### Maximum gap near the Fermi level and substitution energy of phosphorus-doped crystals that contain oxygen

This entry collects calculated values of the maximum gap near the Fermi level and substitution energy for 11 phosphorus-doped crystals that contain oxygen. All calculations were carried out in VASP at the r2SCAN level.

| crystal | crystal structure | defect | max. gap near the Fermi level (eV) | substitution energy (eV) |
|---|---|---|---|---|
| Li2O | antifluorite | P-doped, cell of 48 atoms | 3.685 | 7.840 |
| Al2SiO5 | Pnma | P-doped, cell of 32 atoms | 2.382 | 8.822 |
| PbTiO3 | P4mm | P-doped, cell of 40 atoms | 2.006 | 1.520 |
| ZnO | wurtzite | P-doped, cell of 48 atoms | 1.126 | 2.670 |
| AlAgO2 | R-3m | P-doped, cell of 52 atoms | 0.762 | 7.211 |
| SnO2 | Pbcn | P-doped, cell of 24 atoms | 0.752 | 6.319 |
| SrBi2O6 | P-31m | P-doped, cell of 27 atoms | 0.564 | 1.891 |
| Ca3SiO | Imma | P-doped, cell of 30 atoms | 0.517 | 6.225 |
| TiO2 | Pnma | P-doped, cell of 24 atoms | 0.382 | 6.928 |
| GeSn3O8 | Pmmm | P-doped, cell of 24 atoms | 0.301 | 6.311 |
| In2Ge2O7 | Fd-3m | P-doped, cell of 44 atoms | 0.275 | 6.848 |

Comparing the substitution energy with the maximum gap near the Fermi level across the table reveals no evident trend. Of all entries, the substitution energy is highest for P-doped Al2SiO5 and lowest for P-doped PbTiO3, the values being 8.822 eV and 1.520 eV respectively. All defects considered here are neutral. Their energies are given for exchange of atoms with the pure elements.